Crystals of space group P-3m1: calculated Fermi velocity, c-axis phonon-limited resistivity at 300 K, electron mean free path at 300 K and product of resistivity and mean free path

What follows is a table of 16 crystals of space group P-3m1 with their Fermi velocity, c-axis phonon-limited resistivity at 300 K, electron mean free path at 300 K and product of resistivity and mean free path, each value calculated with PBEsol in the unnamed code.

```
crystal  mean Fermi velocity (×10⁵ m/s)  c-axis phonon-limited resistivity at 300 K (μΩ cm)  electron mean free path at 300 K (nm)  resistivity × mean free path (×10⁻¹⁶ Ω m²)
Nb2Mo                               5.6                                                   8                                      8                                       5.623
CuIr                                4.1                                                  10                                      7                                       6.680
WMo2                                7.6                                                   5                                     14                                       6.764
In2CuAg                            10.4                                                  11                                     10                                       8.111
Ag2AuSn                            11.2                                                  10                                     11                                       8.754
AgAu3                              12.6                                                   4                                     33                                       8.915
CuAgGe2                             9.2                                                  21                                      6                                       8.961
CuAuGe2                            10.2                                                  21                                      6                                       8.992
AlCu2Ag                             8.0                                                   6                                     18                                       9.251
Ag3Sn                              11.1                                                   7                                     15                                       9.500
CuPdSn2                            10.1                                                  12                                     12                                      10.256
NiAuSn2                             7.5                                                  19                                     11                                      10.291
Zr2PC                               3.2                                                  94                                      2                                      13.371
WMoC2                               3.6                                                  24                                      7                                      13.603
Hf2CN                               5.5                                                  16                                      6                                      13.810
TiAg                                2.4                                                  83                                      2                                      15.592
```

The c-axis phonon-limited resistivity at 300 K ranges from 4 μΩ cm for AgAu3 up to 94 μΩ cm for Zr2PC. The c-axis phonon-limited resistivity at 300 K and the electron mean free path at 300 K broadly run against each other here, so that a higher c-axis phonon-limited resistivity at 300 K usually comes with a shorter electron mean free path at 300 K. Not every pair fits, though. CuPdSn2 has a c-axis phonon-limited resistivity at 300 K of 12 μΩ cm and Nb2Mo one of 8 μΩ cm, so CuPdSn2 is the one with the higher c-axis phonon-limited resistivity at 300 K, and still its electron mean free path at 300 K of 12 nm is longer than the 8 nm of Nb2Mo. The 3 crystals that contain carbon have a mean c-axis phonon-limited resistivity at 300 K of 45 μΩ cm, while the others average 17 μΩ cm.